### Crystals of four elements: minimum direct gaps

This table gives the minimum direct gaps of 8 crystals of four elements as calculated with LDA in SIESTA. Structural relaxation was not part of these runs. It had been done before, with PBEsol. Unlike the other columns, the mean atomic mass needs no calculation. It is fixed by the chemical formula.

| crystal | structure | mean atomic mass (u) | minimum direct gap (eV) |
|---|---|---|---|
| CaCdS2O8 | Amm2 | 29 | 3.9 |
| Ca2Ti2S3O3 | Fmm2 | 32 | 0.4 |
| K3TaNb2O9 | Cmmm | 42 | 1.9 |
| ZrHfSiO6 | P2 | 44 | 4.8 |
| AlGa2SbP2 | I-4m2 | 58 | 0.5 |
| Ba2HfTiO6 | Amm2 | 60 | 3.0 |
| Hf4Cd3SnO12 | Im-3 | 68 | 3.6 |
| Cs2Pt3Se2S2 | Fmm2 | 119 | 1.5 |

No crystal here exceeds ZrHfSiO6 in minimum direct gap, which reaches 4.8 eV, and none falls below Ca2Ti2S3O3, which comes to 0.4 eV. Between the minimum direct gap and the mean atomic mass, no consistent trend can be seen here. A mean minimum direct gap of 3.8 eV is found for the 3 crystals that contain hafnium, compared with 1.6 eV for all others.